Table of volume per atom, density, minimum direct gap and formation energy for crystals of two elements

We calculate the volume per atom, density, minimum direct gap and formation energy of 6 crystals of two elements with PBEsol in VASP 6.6.1, and the table below gives the results.

| crystal | structure | volume per atom (Å³) | density (g/cm³) | minimum direct gap (eV) | formation energy (eV/atom) |
|---|---|---|---|---|---|
| SiGe9 | R3m | 22.5 | 5.0 | 0.2 | 0.01 |
| Si13Ge | R3m | 20.2 | 2.6 | 1.4 | 0.00 |
| Si3As4 | P-43m | 21.2 | 4.3 | 0.5 | -0.01 |
| In2Te3 | I4_1md | 40.7 | 5.0 | 1.2 | -0.23 |
| ZnO | P4_2/mnm | 12.4 | 5.4 | 0.7 | -1.46 |
| YN | NiAs type | 14.6 | 5.8 | 0.2 | -1.52 |

The density tends to fall as the formation energy rises: where the formation energy is higher, the density is mostly lower. SiGe9 and Si3As4 go against this tendency: SiGe9 has the higher formation energy (0.01 eV/atom against -0.01 eV/atom), yet its density is higher, 5.0 g/cm³ against 4.3 g/cm³. The density is highest for YN, at 5.8 g/cm³, and lowest for Si13Ge, at 2.6 g/cm³. We split the table into the 3 crystals that contain silicon and the others. The mean density is 4.0 g/cm³ for the first group and 5.4 g/cm³ for the second.